The table below lists the minimum direct gap and ionisation energy of 9 films that contain arsenic, all of which I calculated with HSE06 in the unnamed plane-wave code. Before these calculations, I had relaxed the crystal structures with r2SCAN.

```
crystal,crystal structure,film,minimum direct gap (eV),ionisation energy (eV)
Al2CuAsSe2(100),I-4m2,3.9 Å,1.82,5.39
CuGeAsSe(11-20),R3m,7.9 Å,1.19,5.52
BiAsSe(110),Pnma,8.7 Å,1.52,5.01
FeAsSe(001),P2_1/c,10.8 Å,1.23,5.63
CuSiAsS(11-20),R3m,9.4 Å,1.25,5.70
AlGa4As5(11-20),R3m,8.0 Å,2.12,5.47
BaHfAs2(11-20),R-3m,8.0 Å,0.78,3.64
In6SbAs2P3(10-10),P31m,6.5 Å,1.91,5.54
Al3InBAs5(11-20),R3m,7.9 Å,1.76,5.54
```

Comparing the minimum direct gap with the ionisation energy, I did not see a consistent pattern in these crystals. The minimum direct gap ranges from 0.78 eV for BaHfAs2(11-20) to 2.12 eV for AlGa4As5(11-20). The 3 crystals that contain aluminium have a mean minimum direct gap of 1.90 eV, while the others have a mean of 1.31 eV.